**Calculated transverse speed of sound, density, lattice parameter a and shear modulus of crystals of space group Cmmm**

For this exercise, 15 crystals of space group Cmmm were calculated with CHGNet 0.3.0 in the chgnet package, and the table gives their transverse speed of sound, density, lattice parameter a and shear modulus.

| crystal | transverse speed of sound (km/s) | density (g/cm³) | a (Å) | shear modulus (GPa) |
|---|---|---|---|---|
| GeSnO4 | 3.261 | 6.3 | 6.5566 | 67 |
| Re2MoO9 | 3.750 | 5.6 | 7.3943 | 79 |
| TaRuO4 | 2.148 | 8.3 | 6.6134 | 38 |
| HfSnO4 | 2.987 | 7.9 | 6.8342 | 70 |
| TaSbO4 | 2.447 | 7.3 | 7.1344 | 44 |
| MgCoF4 | 2.720 | 3.7 | 6.6872 | 28 |
| VCoO4 | 2.517 | 5.0 | 6.2403 | 31 |
| W2SnO8 | 3.610 | 7.6 | 6.4235 | 99 |
| NbW2O8 | 3.667 | 7.3 | 6.5166 | 98 |
| TaW2O8 | 3.432 | 8.4 | 6.5210 | 99 |
| HfTi2NbO8 | 3.315 | 5.9 | 6.7017 | 65 |
| NbGaSe2O2 | 2.073 | 5.8 | 6.8991 | 25 |
| SnSiO4 | 3.839 | 5.7 | 6.3557 | 85 |
| TaSO | 2.079 | 8.2 | 6.7415 | 36 |
| CoNiF4 | 2.224 | 4.5 | 6.7100 | 22 |

Splitting the table helps: the 3 crystals that contain tungsten average 99 GPa in shear modulus, while the others average 49 GPa. If we order the crystals by transverse speed of sound, the shear modulus mostly increases along the list as well.

A case that runs against it is Re2MoO9, whose transverse speed of sound of 3.750 km/s exceeds the 3.432 km/s of TaW2O8, while its shear modulus of 79 GPa is lower than the value for TaW2O8, 99 GPa. We see the same departure from the trend for MgCoF4 and TaRuO4. Although MgCoF4 has a higher transverse speed of sound than TaRuO4 (2.720 km/s versus 2.148 km/s), its shear modulus (28 GPa) is lower than that of TaRuO4 (38 GPa).